## Films with (111) faces: surface energy, density of states near the Fermi level, mean nearest-neighbour distance and work function

The following table gives the calculated surface energy, density of states near the Fermi level, mean nearest-neighbour distance and work function for each of 19 films with (111) faces. All values were obtained with PBEsol in GPAW 26.7.0.

| crystal | crystal structure | film | surface energy (J/m²) | DOS within 0.2 eV of the Fermi level (states/eV per atom) | mean nearest-neighbour distance (Å) | work function (eV) |
|---|---|---|---|---|---|---|
| Au(111) | fcc | 16.5 Å | 1.0 | 0.3 | 2.90 | 5.20 |
| YGa3(111) | Cu3Au type | 7.3 Å | 1.1 | 0.6 | 2.87 | 4.01 |
| LuGa3(111) | Cu3Au type | 12.0 Å | 1.1 | 0.4 | 2.86 | 4.16 |
| LaPd3(111) | Cu3Au type | 9.6 Å | 1.3 | 0.3 | 2.85 | 3.64 |
| Al(111) | fcc | 16.2 Å | 1.0 | 0.4 | 2.84 | 4.10 |
| Te(111) | Pm-3m | 3.6 Å | 0.6 | 0.8 | 2.81 | 4.07 |
| Pt(111) | fcc | 13.6 Å | 1.8 | 1.9 | 2.76 | 5.83 |
| Ta(111) | bcc | 8.5 Å | 3.0 | 1.3 | 2.69 | 3.86 |
| Rh(111) | fcc | 19.7 Å | 2.4 | 1.4 | 2.66 | 5.27 |
| TiZn3(111) | Cu3Au type | 13.4 Å | 1.6 | 0.8 | 2.66 | 3.99 |
| FePd3(111) | Cu3Au type | 6.6 Å | 1.8 | 0.9 | 2.65 | 5.12 |
| Ge(111) | Pm-3m | 7.7 Å | 0.8 | 0.5 | 2.57 | 4.69 |
| Nb(111) | bcc | 4.8 Å | 2.7 | 0.9 | 2.56 | 3.76 |
| GaFe3(111) | Cu3Au type | 6.2 Å | 2.2 | 1.2 | 2.50 | 4.97 |
| AlNi3(111) | Cu3Au type | 6.1 Å | 2.2 | 1.0 | 2.46 | 4.93 |
| Ni(111) | fcc | 8.0 Å | 2.3 | 1.7 | 2.43 | 5.24 |
| TaCo3(111) | Cu3Au type | 4.1 Å | 3.0 | 1.9 | 2.43 | 4.86 |
| Fe(111) | bcc | 5.6 Å | 3.3 | 1.6 | 2.36 | 4.12 |
| CoSi2(111) | fluorite | 15.4 Å | 1.7 | 0.5 | 2.29 | 5.14 |

Of the crystals in the table, Fe(111) has the highest surface energy, at 3.3 J/m², and Te(111) the lowest, at 0.6 J/m². A general tendency may be observed here: the higher the surface energy, the higher, as a rule, the density of states near the Fermi level. Consider, as a counterexample, LaPd3(111) and Te(111). The surface energy is 1.3 J/m² for LaPd3(111) and 0.6 J/m² for Te(111), whereas the density of states near the Fermi level is 0.3 states/eV per atom and 0.8 states/eV per atom, so the density of states near the Fermi level of LaPd3(111) is lower despite its higher surface energy.